Mean nearest-neighbour distance and formation energy for a set of crystals that contain silicon

For 11 crystals that contain silicon, the mean nearest-neighbour distance and formation energy were calculated in VASP at the PBE level and are listed below. No calculation is behind the mean atomic mass. It is fixed by the formula.

| crystal | structure | mean nearest-neighbour distance (Å) | mean atomic mass (u) | formation energy (eV/atom) |
|---|---|---|---|---|
| Hf2SiGe | Pmma | 2.741 | 114.42 | −0.46 |
| HfNiPtSi2 | I-4m2 | 2.444 | 97.69 | −0.76 |
| LaSi | Cmcm | 2.821 | 83.50 | −0.76 |
| TaNbSi2 | P4/mmm | 2.573 | 82.51 | −0.14 |
| SiSn2C | Pmm2 | 2.187 | 69.38 | 0.46 |
| WMo3Si8 | Immm | 2.604 | 58.03 | −0.45 |
| Zr4Ti3TaSi8 | Pm | 2.546 | 57.13 | −0.80 |
| Si2Ge3SnN8 | P1 | 1.802 | 36.06 | −0.20 |
| LaScSi2O7 | C2 | 1.749 | 32.00 | −3.19 |
| Si5Ge7N16 | P1 | 1.770 | 31.18 | −0.48 |
| SiO2 | Cc | 1.621 | 20.03 | −2.81 |

Where mean atomic mass is higher, mean nearest-neighbour distance is usually larger too. Against the tendency, HfNiPtSi2 shows a higher mean atomic mass than WMo3Si8 (97.69 u vs. 58.03 u), while its mean nearest-neighbour distance is smaller (2.444 Å vs. 2.604 Å).